For 8 crystals of space group P3m1, the Young's modulus and elastic constant C12 were calculated with MACE-MPA-0 using MACE, and the results are collected below.

| crystal | Young's modulus (GPa) | C12 (GPa) |
|---|---|---|
| MgCd3Se2S2 | 41 | 39.22 |
| CoNi3PtGe | 126 | 184.00 |
| Ta4NbVC2N4 | 298 | 241.93 |
| In2NiCu2Au | 64 | 94.85 |
| CoCuAg | 117 | 113.26 |
| Zn7HgS8 | 75 | 52.49 |
| Mg3Zn3Cd2O8 | 91 | 81.24 |
| Zn4Hg4TeSe3S4 | 48 | 37.89 |

The highest Young's modulus belongs to Ta4NbVC2N4, and the lowest to MgCd3Se2S2. In general, where the Young's modulus is higher, the elastic constant C12 is higher too, with some exceptions. Zn7HgS8 does not fit this tendency. Its Young's modulus is higher than that of In2NiCu2Au (75 GPa against 64 GPa), yet its elastic constant C12 is lower (52.49 GPa against 94.85 GPa). On average, the Young's modulus comes to 55 GPa for the 3 crystals that contain sulfur and to 139 GPa for the remaining ones.

These results do not settle whether each crystal can be made in practice, and some of the crystals are purely hypothetical.